Listed here are 11 point defects in crystals that contain mercury with their density of states near the Fermi level and defect formation energy, as calculated with PBEsol in Quantum ESPRESSO 7.5.

```json
[
  {"crystal": "LaHg2", "crystal structure": "P6/mmm", "defect": "B interstitial, cell of 37 atoms", "DOS within 0.4 eV of the Fermi level (states/eV per atom)": 0.66, "defect formation energy (eV)": 2.196},
  {"crystal": "LiHg", "crystal structure": "R-3m", "defect": "Li vacancy, cell of 31 atoms", "DOS within 0.4 eV of the Fermi level (states/eV per atom)": 0.33, "defect formation energy (eV)": 0.931},
  {"crystal": "Al4FeHgS8", "crystal structure": "F-43m", "defect": "Al vacancy, cell of 27 atoms", "DOS within 0.4 eV of the Fermi level (states/eV per atom)": 0.38, "defect formation energy (eV)": 4.918},
  {"crystal": "YHg", "crystal structure": "CsCl type", "defect": "O interstitial, cell of 33 atoms", "DOS within 0.4 eV of the Fermi level (states/eV per atom)": 0.84, "defect formation energy (eV)": -3.870},
  {"crystal": "HgRu2Si", "crystal structure": "P4/mmm", "defect": "Ru vacancy, cell of 31 atoms", "DOS within 0.4 eV of the Fermi level (states/eV per atom)": 0.84, "defect formation energy (eV)": 0.704},
  {"crystal": "NaScCdHg", "crystal structure": "P4mm", "defect": "Na-on-Cd antisite, cell of 32 atoms", "DOS within 0.4 eV of the Fermi level (states/eV per atom)": 0.71, "defect formation energy (eV)": 0.645},
  {"crystal": "V6HgGe", "crystal structure": "Pm-3", "defect": "Hg-on-Ge antisite, cell of 32 atoms", "DOS within 0.4 eV of the Fermi level (states/eV per atom)": 1.29, "defect formation energy (eV)": 1.652},
  {"crystal": "Hg", "crystal structure": "P6/mmm", "defect": "Hg vacancy (14-fold site), cell of 26 atoms", "DOS within 0.4 eV of the Fermi level (states/eV per atom)": 0.27, "defect formation energy (eV)": 0.264},
  {"crystal": "Ba2CuHgO4", "crystal structure": "P4/mmm", "defect": "Li interstitial, cell of 33 atoms", "DOS within 0.4 eV of the Fermi level (states/eV per atom)": 0.21, "defect formation energy (eV)": -0.231},
  {"crystal": "Na6HgSb", "crystal structure": "P-6m2", "defect": "O interstitial, cell of 25 atoms", "DOS within 0.4 eV of the Fermi level (states/eV per atom)": 0.33, "defect formation energy (eV)": -3.590},
  {"crystal": "Zr3Hg", "crystal structure": "Pm-3n", "defect": "N interstitial, cell of 33 atoms", "DOS within 0.4 eV of the Fermi level (states/eV per atom)": 0.81, "defect formation energy (eV)": -1.832}
]
```

In this table the density of states near the Fermi level and the defect formation energy show no clear relation. Of the crystals listed, the Hg-on-Ge antisite in V6HgGe has the highest density of states near the Fermi level, 1.29 states/eV per atom, and the Li interstitial in Ba2CuHgO4 the lowest, 0.21 states/eV per atom.

Defect energies in this entry are for neutral defects whose atoms are exchanged with the pure elements.